Computed density, lattice parameter a and band gap of selected crystals with the cubic perovskite structure that contain oxygen

For 11 crystals with the cubic perovskite structure that contain oxygen, the density, lattice parameter a and band gap were calculated with TM using VASP 6.6.1, and the results are collected in the table below. The mean atomic mass needs no calculation, since it follows from the formula alone.

```json
[
  {"crystal": "SmAuO3", "mean atomic mass (u)": 79.07, "density (g/cm³)": 9.67, "a (Å)": 4.0791, "band gap (eV)": 0.0},
  {"crystal": "HfGeO3", "mean atomic mass (u)": 59.82, "density (g/cm³)": 7.38, "a (Å)": 4.0678, "band gap (eV)": 1.5},
  {"crystal": "GeSnO3", "mean atomic mass (u)": 47.87, "density (g/cm³)": 6.09, "a (Å)": 4.0259, "band gap (eV)": 1.8},
  {"crystal": "KTaO3", "mean atomic mass (u)": 53.61, "density (g/cm³)": 6.94, "a (Å)": 4.0027, "band gap (eV)": 2.2},
  {"crystal": "BaTiO3", "mean atomic mass (u)": 46.64, "density (g/cm³)": 6.05, "a (Å)": 3.9999, "band gap (eV)": 1.9},
  {"crystal": "TiGeO3", "mean atomic mass (u)": 33.70, "density (g/cm³)": 4.84, "a (Å)": 3.8666, "band gap (eV)": 2.0},
  {"crystal": "LaCuO3", "mean atomic mass (u)": 50.09, "density (g/cm³)": 7.30, "a (Å)": 3.8477, "band gap (eV)": 0.0},
  {"crystal": "SmCuO3", "mean atomic mass (u)": 52.38, "density (g/cm³)": 7.97, "a (Å)": 3.7929, "band gap (eV)": 0.0},
  {"crystal": "YCuO3", "mean atomic mass (u)": 40.09, "density (g/cm³)": 6.26, "a (Å)": 3.7604, "band gap (eV)": 0.0},
  {"crystal": "LuCuO3", "mean atomic mass (u)": 57.30, "density (g/cm³)": 9.09, "a (Å)": 3.7402, "band gap (eV)": 0.0},
  {"crystal": "GeSiO3", "mean atomic mass (u)": 29.74, "density (g/cm³)": 5.39, "a (Å)": 3.5780, "band gap (eV)": 2.4}
]
```

If the crystals are compared in pairs, the one with the larger band gap usually has the lower density. The trend does not hold everywhere. Compare HfGeO3 and YCuO3, with a band gap of 1.5 eV and 0.0 eV respectively. Although HfGeO3 has the larger band gap, its density of 7.38 g/cm³ is higher than the 6.26 g/cm³ found for YCuO3. A further exception is KTaO3 compared with GeSnO3: KTaO3 has the larger band gap (2.2 eV against 1.8 eV), yet its density is higher (6.94 g/cm³ against 6.09 g/cm³).